**Crystals of space group R3m: elastic constant C33 and minimum optical phonon frequency**

The table lists the elastic constant C33 and minimum optical phonon frequency of 13 crystals of space group R3m, calculated with MACE-MPA-0 in MACE.

| crystal | C33 (GPa) | min. optical phonon at Γ (cm⁻¹) |
|---|---|---|
| TaNi3CuW | 396.95 | 50.8 |
| B5As2P3 | 344.25 | 100.1 |
| AlIn4N5 | 250.43 | 53.8 |
| SrNb3O6 | 243.11 | 41.5 |
| Al4As3P | 154.48 | 63.4 |
| Be3HgTe2S2 | 123.24 | 34.0 |
| MgSiSeC | 113.71 | 97.5 |
| Ge2Sn5C3 | 85.37 | 16.8 |
| LuTlSeS | 77.57 | 40.1 |
| InAu2Sn2Pb | 64.93 | 32.3 |
| YTlSeS | 64.00 | 42.2 |
| HgGeSb2 | 53.91 | 30.8 |
| AlSbP2 | 31.55 | 31.8 |

B5As2P3 has the highest minimum optical phonon frequency in the table, 100.1 cm⁻¹, and Ge2Sn5C3 has the lowest, 16.8 cm⁻¹. The minimum optical phonon frequency and the elastic constant C33 tend to rise together: a higher minimum optical phonon frequency usually goes with a higher elastic constant C33. The tendency does not hold for MgSiSeC and TaNi3CuW. Although the minimum optical phonon frequency of MgSiSeC is higher (97.5 cm⁻¹ against 50.8 cm⁻¹), its elastic constant C33 is lower (113.71 GPa against 396.95 GPa). A similar minimum optical phonon frequency does not mean a similar elastic constant C33 here: SrNb3O6 and YTlSeS have 41.5 cm⁻¹ and 42.2 cm⁻¹, but 243.11 GPa and 64.00 GPa.